# Calculated density of states near the Fermi level and Fermi velocity of crystals of three elements

The table below lists the calculated density of states near the Fermi level and Fermi velocity of 8 crystals of three elements, obtained with PBEsol+SOC in Elk. These values were computed on structures relaxed beforehand with r2SCAN. Unlike the other columns, the mean atomic mass comes from the chemical formula, not from the calculations.

```
crystal  structure  DOS within 0.2 eV of the Fermi level (states/eV per atom)  mean Fermi velocity (×10⁵ m/s)  mean atomic mass (u)
CuAg2Sn    Heusler                                                        0.2                           11.52                  99.5
CuAu2Sn    Heusler                                                        0.3                            8.75                 144.0
CuPd2Sn    Heusler                                                        0.4                            8.94                  98.8
HfPt2Sn    Heusler                                                        0.5                            6.29                 171.8
HfNi2Sn    Heusler                                                        0.5                            3.93                 103.6
Ni2CuSn    Heusler                                                        0.6                            6.10                  74.9
TiMoGe2      P-6m2                                                        0.6                            3.50                  72.3
Co2CuSn    Heusler                                                        0.9                            2.44                  75.0
```

- At the top of the range stands CuAg2Sn, with a Fermi velocity of 11.52 ×10⁵ m/s. At the bottom stands Co2CuSn, with 2.44 ×10⁵ m/s.
- Fermi velocity and density of states near the Fermi level tend to move in opposite directions here, a higher Fermi velocity mostly coming with a lower density of states near the Fermi level.
- Compare CuPd2Sn with CuAu2Sn. With 8.94 ×10⁵ m/s against 8.75 ×10⁵ m/s, CuPd2Sn has the higher Fermi velocity, and still its density of states near the Fermi level is higher: 0.4 states/eV per atom against 0.3 states/eV per atom.
- The 5 crystals that contain copper have a mean Fermi velocity of 7.55 ×10⁵ m/s. The others average 4.57 ×10⁵ m/s.